Computed elastic constant C33, elastic constant C12 and formation energy across crystals of three elements

We report the elastic constant C33, elastic constant C12 and formation energy of 8 crystals of three elements. The values were obtained from PBE calculations in VASP.

| crystal | structure | C33 (GPa) | C12 (GPa) | formation energy (eV/atom) |
|---|---|---|---|---|
| GaAlN2 | R3m | 395.61 | 107.90 | -0.92 |
| ZnPb2Se3 | P-3m1 | 82.86 | 55.67 | -0.47 |
| Cd2SeS | R-3m | 104.74 | 47.01 | -0.48 |
| Mg4ZnS5 | I4/m | 138.06 | 45.10 | -1.24 |
| ScAlSb2 | R3m | 83.03 | 29.40 | -0.26 |
| MgHgTe2 | P3m1 | 57.99 | 28.28 | -0.51 |
| BaZn2B2 | I4/mmm | 93.14 | 5.71 | 0.38 |
| Cs2BrCl | P4/mmm | 29.74 | 5.16 | -1.89 |

The formation energy is highest for BaZn2B2 and lowest for Cs2BrCl. The data give no clear sign that the formation energy depends on the elastic constant C33.